## Fermi velocity, maximum atomic spin moment and density of states near the Fermi level of crystals that contain carbon

For 10 crystals that contain carbon, the table gives Fermi velocity, maximum atomic spin moment and density of states near the Fermi level as calculated with PBE in GPAW. Relaxation of the structures was done separately, with PBEsol.

| crystal | structure | mean Fermi velocity (×10⁵ m/s) | max. spin moment of an atom (μB) | DOS within 0.2 eV of the Fermi level (states/eV per atom) |
|---|---|---|---|---|
| ZrCrCN | P4/mmm | 4.0 | 2.176 | 0.4 |
| ZrCrCN | R3m | 3.2 | 2.132 | 0.5 |
| TaCrC2 | R-3m | 3.8 | 1.673 | 0.5 |
| TiSnPbC | Pmm2 | 3.1 | 0.886 | 0.6 |
| VC | WC type | 2.5 | 0.388 | 0.9 |
| TiSiSnC | Pmm2 | 2.6 | 0.615 | 0.7 |
| VCrCN | P4/mmm | 2.9 | 1.305 | 0.9 |
| TiCrCN | P4/mmm | 2.9 | 1.501 | 0.7 |
| TiCrCN | R3m | 2.6 | 1.718 | 0.7 |
| HfCrCN | P4/mmm | 4.0 | 2.175 | 0.4 |

The maximum atomic spin moment is largest for ZrCrCN (P4/mmm) and smallest for VC, at 2.176 μB and 0.388 μB. A higher density of states near the Fermi level tends to go with a smaller maximum atomic spin moment. Compare VCrCN with TiSiSnC: density of states near the Fermi level 0.9 states/eV per atom against 0.7 states/eV per atom, maximum atomic spin moment 1.305 μB against 0.615 μB. The density of states near the Fermi level of VCrCN is higher, and still its maximum atomic spin moment is larger. TiCrCN (P4/mmm) and TiSnPbC also run against the tendency, since the density of states near the Fermi level is higher for TiCrCN (P4/mmm) (0.7 states/eV per atom against 0.6 states/eV per atom) but the maximum atomic spin moment of TiCrCN (P4/mmm) (1.501 μB) is larger than that of TiSnPbC (0.886 μB).